# Magnesium interstitials: calculated density of states near the Fermi level and maximum shift of a host atom

Calculated values of the density of states near the Fermi level and maximum shift of a host atom are reported here for 7 magnesium interstitials. All calculations were carried out in VASP at the PBEsol level.

\begin{tabular}{lrrrr}
\hline
crystal & crystal structure & defect & DOS within 0.4 eV of the Fermi level (states/eV per atom) & max. shift of a host atom (Å) \\
\hline
Mg2Pb & CdI2 type & Mg interstitial, cell of 28 atoms & 0.408 & 3.33 \\
MgZnAg6 & P4/mmm & Mg interstitial, cell of 33 atoms & 0.270 & 2.82 \\
Mg14AgSb & P-6m2 & Mg interstitial, cell of 33 atoms & 0.383 & 2.16 \\
LaMg2 & cubic Laves & Mg interstitial, cell of 25 atoms & 0.883 & 1.28 \\
MgAl2 & P-3m1 & Mg interstitial, cell of 25 atoms & 0.397 & 0.53 \\
Mg & fcc & Mg interstitial, cell of 28 atoms & 0.418 & 0.40 \\
Mg2Sn & antifluorite & Mg interstitial, cell of 25 atoms & 0.190 & 0.11 \\
\hline
\end{tabular}

The values show no evident connection between the density of states near the Fermi level and the maximum shift of a host atom. The maximum shift of a host atom ranges from 0.11 Å for the Mg interstitial in Mg2Sn to 3.33 Å for the Mg interstitial in Mg2Pb.